Point defects in crystals that contain antimony and their calculated distance to the site's neighbours, density of states near the Fermi level and change in volume per atom

Calculations with r2SCAN in GPAW 26.7.0 provide the distance to the site's neighbours, density of states near the Fermi level and change in volume per atom of the 9 point defects in crystals that contain antimony compiled below.

```
crystal   crystal structure                      defect  mean distance to neighbours (Å)  DOS within 0.4 eV of the Fermi level (states/eV per atom)  change in volume (%)
AlBSb2                  R3m  Ge-doped, cell of 28 atoms                            2.747                                                       0.12                   3.6
PtSb2                  Pa-3                    12.5% Bi                            2.793                                                       0.17                   1.6
Ga3SbAsP               P3m1  Hg-doped, cell of 24 atoms                            2.673                                                       0.09                   1.1
Ga2SbAs                P3m1                       25% S                            2.524                                                       0.19                   0.6
InBSb2                P-4m2  Sn-doped, cell of 32 atoms                            2.794                                                       0.16                   0.5
Ti3Sb                 Pm-3n                      25% Ga                            2.804                                                       1.37                  -1.4
MgAgSb         half-Heusler  Ge-doped, cell of 24 atoms                            2.708                                                       0.13                  -2.1
Hf2GaSb3              P-4m2                       25% W                            2.916                                                       0.35                  -3.4
SrCuSb             P6_3/mmc                      25% Lu                            3.081                                                       0.32                  -5.5
```

The lowest density of states near the Fermi level in the table is that of Hg-doped Ga3SbAsP (0.09 states/eV per atom), and the highest density of states near the Fermi level is that of Ti3Sb with 25% Ga (1.37 states/eV per atom). Across the table, distance to the site's neighbours and density of states near the Fermi level tend to increase together: crystals with a larger distance to the site's neighbours mostly have a higher density of states near the Fermi level. The tendency does not hold for Ge-doped AlBSb2 relative to Ga2SbAs with 25% S: with 2.747 Å against 2.524 Å, Ge-doped AlBSb2 has the larger distance to the site's neighbours, but its density of states near the Fermi level of 0.12 states/eV per atom is lower than that of Ga2SbAs with 25% S, 0.19 states/eV per atom. For Sn-doped InBSb2 and Ti3Sb with 25% Ga, the distance to the site's neighbours is almost the same (2.794 Å versus 2.804 Å), whereas the density of states near the Fermi level differs distinctly (0.16 states/eV per atom versus 1.37 states/eV per atom).